Surface energy, band gap, work function and mean nearest-neighbour distance for films that contain magnesium

This table lists surface energy, band gap, work function and mean nearest-neighbour distance for 11 films that contain magnesium. All values were calculated with r2SCAN in the unnamed plane-wave code.

```
crystal         crystal structure    film  surface energy (J/m²)  band gap (eV)  work function (eV)  mean nearest-neighbour distance (Å)
MgZnO2(100)                  Cmmm   7.8 Å                   3.17           0.00                6.05                                1.893
MgPd2Pt5(100)              I4/mmm   3.9 Å                   1.99           0.00                5.10                                2.658
MgB2(10-11)                P6/mmm  10.6 Å                   1.91           0.00                3.52                                1.937
MgNb2S4(100)                 Pnnm   8.6 Å                   1.56           0.00                4.41                                2.454
MgSc(110)               CsCl type  10.1 Å                   1.17           0.00                3.81                                3.099
MgAl5(010)                   C2/m   4.4 Å                   0.98           0.00                4.07                                2.800
MgTiTlAg(110)               F-43m   4.8 Å                   0.83           0.00                3.99                                2.772
BaMgAgGe2(100)              I-4m2   4.5 Å                   0.83           0.00                2.76                                2.729
MgSi(010)                     P-1  11.5 Å                   0.76           0.00                3.15                                2.563
MgAl(11-20)                  R-3m   9.2 Å                   0.74           0.00                3.55                                2.861
Li2Mg(100)                   Cmcm  12.2 Å                   0.63           0.00                3.39                                2.872
```

The surface energy ranges from 0.63 J/m² for Li2Mg(100) to 3.17 J/m² for MgZnO2(100). The work functions mostly follow the surface energies. A crystal with a higher surface energy usually has a larger work function. MgB2(10-11) and MgAl5(010) are one exception to this. The surface energy of MgB2(10-11) is higher (1.91 J/m² against 0.98 J/m²). Its work function is smaller (3.52 eV against 4.07 eV).